I calculated the longitudinal speed of sound and maximum zone-centre phonon frequency without LO shift of 6 crystals that contain selenium with PET-OMat-S, using UPET, and the values are collected below.

\begin{tabular}{lrrr}
\hline
crystal & structure & longitudinal speed of sound (km/s) & max. phonon at Γ, no LO shift (cm⁻¹) \\
\hline
Mg3Cd3SeS5 & P3m1 & 4.606 & 365 \\
MgZn3Se4 & P-4m2 & 4.308 & 319 \\
Pb6Te2SeS3 & P2/m & 3.178 & 177 \\
CdCuAgSnSe4 & I-4 & 3.556 & 209 \\
ZnCdSe2 & R3m & 3.798 & 198 \\
AgSe3 & Im-3m & 3.744 & 134 \\
\hline
\end{tabular}

Broadly, the longitudinal speed of sound rises with the maximum zone-centre phonon frequency without LO shift across the table, though not in every case. Pb6Te2SeS3 and AgSe3 go against this. Pb6Te2SeS3 has the higher maximum zone-centre phonon frequency without LO shift of the two (177 cm⁻¹ against 134 cm⁻¹), but its longitudinal speed of sound of 3.178 km/s is lower than the 3.744 km/s of AgSe3. Of all entries, Mg3Cd3SeS5 shows the highest maximum zone-centre phonon frequency without LO shift, at 365 cm⁻¹, while the lowest maximum zone-centre phonon frequency without LO shift belongs to AgSe3, at 134 cm⁻¹.